Calculations with PBEsol, run in Quantum ESPRESSO 7.5, supplied the defect formation energy, density of states near the Fermi level and maximum shift of a host atom of the 6 point defects in crystals that contain tungsten collected in the table below.

| crystal | crystal structure | defect | defect formation energy (eV) | DOS within 0.4 eV of the Fermi level (states/eV per atom) | max. shift of a host atom (Å) |
|---|---|---|---|---|---|
| W | bcc | W interstitial, cell of 33 atoms | 12.91 | 0.553 | 0.5 |
| TiWN2 | P-3m1 | W vacancy, cell of 35 atoms | 1.97 | 0.365 | 0.2 |
| Al5W | P6_322 | W vacancy, cell of 35 atoms | 1.73 | 0.269 | 0.0 |
| W2Ge3 | I4/mmm | Ge-on-W antisite, cell of 25 atoms | 1.98 | 0.526 | 0.1 |
| WMo2C3 | P-6m2 | W vacancy, cell of 23 atoms | 6.33 | 0.299 | 0.1 |
| TaWMo2N4 | P3m1 | Ta vacancy, cell of 31 atoms | 0.78 | 0.338 | 0.1 |

Of all the crystals listed, the W interstitial in W has the highest density of states near the Fermi level, namely 0.553 states/eV per atom, and the W vacancy in Al5W the lowest, namely 0.269 states/eV per atom. In most cases, the crystals with the larger maximum shift of a host atom are also the ones with the higher density of states near the Fermi level. The W vacancy in TiWN2 and the Ge-on-W antisite in W2Ge3 go against the tendency: the W vacancy in TiWN2 has the larger maximum shift of a host atom of the two (0.2 Å against 0.1 Å), while its density of states near the Fermi level is lower (0.365 states/eV per atom against 0.526 states/eV per atom).

All defects are taken as neutral, with energies given for atoms exchanged with the pure elements.